### Crystals that contain cadmium and their calculated densities of states near the Fermi level

For 17 crystals that contain cadmium, the densities of states near the Fermi level given in the table were obtained from PBEsol calculations performed with Quantum ESPRESSO 7.5. The mean atomic mass given in the table follows from the composition alone and does not depend on the calculations.

| crystal | DOS within 0.2 eV of the Fermi level (states/eV per atom) | mean atomic mass (u) |
|---|---|---|
| InCd (Pmmn) | 0.430 | 114 |
| LiCdHg6 (P4/mmm) | 0.309 | 165 |
| Cd2AgAu (Heusler) | 0.244 | 132 |
| Cd3PdN (Pm-3m) | 0.433 | 92 |
| CdAg2Au (Heusler) | 0.274 | 131 |
| Mg2CdAu (Heusler) | 0.283 | 89 |
| CdGeN2 (R-3m) | 0.176 | 53 |
| Cd3Au (Cu3Au type) | 0.288 | 134 |
| CaCdSn (P-62m) | 0.140 | 90 |
| ZnCd2N2 (I4/mmm) | 0.097 | 64 |
| Cd4Sb2O (I4/mmm) | 0.266 | 101 |
| CdGeAs4N2 (P-6m2) | 0.439 | 64 |
| LiCdAg6 (P4/mmm) | 0.290 | 96 |
| CdNi2SiO6 (P-3m1) | 0.449 | 35 |
| MgCd3 (P6_3/mmc) | 0.273 | 90 |
| Al2Cd4AgIr (R3m) | 0.368 | 100 |
| Al2Cd4AuIr (R3m) | 0.360 | 112 |

Comparing the density of states near the Fermi level with the mean atomic mass, we find no clear trend in this table. Of all entries, CdNi2SiO6 shows the highest density of states near the Fermi level, 0.449 states/eV per atom, and ZnCd2N2 the lowest, 0.097 states/eV per atom.